# Computed values for crystals of space group P6_3/mmc that contain carbon: lattice parameter a and density of states near the Fermi level

Calculations with PBE, performed in GPAW, provide the lattice parameter a and density of states near the Fermi level of 9 crystals of space group P6_3/mmc that contain carbon, which are shown in the table. The mean atomic mass is derived from the composition given by the formula, not from any calculation.

| crystal | a (Å) | mean atomic mass (u) | DOS within 0.2 eV of the Fermi level (states/eV per atom) |
|---|---|---|---|
| ZrC | 3.882 | 51.62 | 0.10 |
| HfC | 3.860 | 95.25 | 0.09 |
| NbC | 3.705 | 52.46 | 0.46 |
| TiC | 3.614 | 29.94 | 0.13 |
| Nb2AsC | 3.329 | 68.19 | 0.37 |
| Ti2SnC | 3.175 | 56.61 | 0.47 |
| ReC2 | 3.157 | 70.08 | 0.39 |
| Ti2InC | 3.142 | 55.64 | 0.32 |
| Ru2C3 | 2.667 | 47.63 | 0.60 |

The density of states near the Fermi level ranges from 0.09 states/eV per atom for HfC to 0.60 states/eV per atom for Ru2C3. In general, the lattice parameter a is smaller where the density of states near the Fermi level is higher, with some exceptions. Not every pair follows this rule. With 0.46 states/eV per atom against 0.32 states/eV per atom, NbC has a higher density of states near the Fermi level than Ti2InC, but its lattice parameter a is larger: 3.705 Å compared with 3.142 Å.